Calculations with RPBE in VASP gave the effective electron mass, effective hole mass and minimum direct gap for 10 crystals of four elements, which are tabulated below. The calculations were carried out on structures relaxed with PBE.

```
crystal     structure  electron mass (mₑ)  hole mass (mₑ)  minimum direct gap (eV)
NaLiNb2O6          R3               1.592            2.73                    3.246
BaZrAl2O6         R32               0.907            1.11                    3.147
Sc2AlInN4          Cm               0.529            0.49                    1.637
Na2Bi2TeS3         Cm               0.226            0.75                    1.353
AlInCdO4          R3m               0.224            2.81                    1.177
YAlIn2N4           Cm               0.146            1.94                    0.912
AlGaIn2S6          R3               0.099            0.69                    0.909
Li2Be2GeS        P4mm               0.567            0.47                    0.899
Al2Ga6P7N          Pm               0.168            0.24                    0.827
AlIn2As2P        Imm2               0.047            0.10                    0.473
```

- The minimum direct gap ranged from 0.473 eV for AlIn2As2P to 3.246 eV for NaLiNb2O6.
- Across the table, the minimum direct gap and the effective electron mass mostly increased together.
- The comparison of AlInCdO4 with Li2Be2GeS ran counter to this: a minimum direct gap of 1.177 eV against 0.899 eV came with an effective electron mass of 0.224 mₑ against 0.567 mₑ, so the effective electron mass of AlInCdO4 was smaller.
- The trend was likewise not followed by AlGaIn2S6 relative to Al2Ga6P7N. The minimum direct gap was 0.909 eV for AlGaIn2S6 and 0.827 eV for Al2Ga6P7N, while the effective electron mass was 0.099 mₑ for AlGaIn2S6 and 0.168 mₑ for Al2Ga6P7N, so a larger minimum direct gap was paired with an effective electron mass that was smaller.
- Averaged over the 3 crystals that contain oxygen, the minimum direct gap was 2.523 eV. The remaining crystals averaged 1.001 eV.